Calculations with PBEsol in Quantum ESPRESSO 7.5 provided the band gaps of 15 crystals of space group P-3m1 that contain oxygen, which are listed in the table below. The geometries had been optimized with PBE prior to the calculations reported here. The mean atomic mass in the table is not a calculated result but follows directly from the chemical formula.

| crystal | band gap (eV) | mean atomic mass (u) |
|---|---|---|
| HfCdCu2O4 | 0.000 | 60.2 |
| Zr2NbO6 | 0.000 | 41.3 |
| LaTiO3 | 0.000 | 47.0 |
| Li2Mg2Pb2O5 | 0.275 | 50.6 |
| AlInCu2O4 | 0.537 | 41.6 |
| BaSr2Sn3O9 | 0.690 | 54.2 |
| YSc2BiO6 | 1.377 | 48.4 |
| Ba2Li2Mg2O5 | 1.726 | 37.9 |
| Zr2TiO6 | 1.862 | 36.3 |
| La2SeO2 | 2.312 | 77.8 |
| BaSr2TiSn2O9 | 2.475 | 49.5 |
| Sr2MgNb2PbO9 | 2.868 | 49.1 |
| La2SO2 | 2.947 | 68.4 |
| YScAl2O6 | 3.720 | 28.4 |
| LaYO3 | 3.917 | 55.2 |

Within this set, the band gap does not follow the mean atomic mass in any clear way. The 3 crystals that contain yttrium have a mean band gap of 3.005 eV, while the others average 1.308 eV.

As is usual for PBEsol, the calculated band gaps tend to be smaller than measured values. These calculations leave open whether every crystal listed can be made, and several exist only on paper.